# Computed minimum direct gaps across crystals that contain vanadium

So far, 6 crystals that contain vanadium have been calculated with DD-r2SCANH in the unnamed plane-wave code, and their minimum direct gaps are listed in the table. Before these calculations, all structures were relaxed with r2SCAN. Unlike the other columns, the mean atomic mass comes from the formula and not from the calculations.

| crystal | mean atomic mass (u) | minimum direct gap (eV) |
|---|---|---|
| LaVO4 (I4_1/amd) | 42.3 | 5.71 |
| YVO4 (I4_1/amd) | 34.0 | 5.57 |
| LuVO4 (I4_1/amd) | 48.3 | 5.46 |
| ScVO4 (I4_1/amd) | 26.6 | 4.90 |
| BiVO4 (I4_1/amd) | 54.0 | 4.23 |
| V2MoO8 (Cmm2) | 29.6 | 3.08 |

At 5.71 eV, the minimum direct gap of LaVO4 is the largest in the set, while V2MoO8 comes lowest with 3.08 eV. As far as this table goes, knowing the mean atomic mass says little about the minimum direct gap. Going down the group in ScVO4 4.90 eV, YVO4 5.57 eV, LaVO4 5.71 eV, the minimum direct gap increases every time.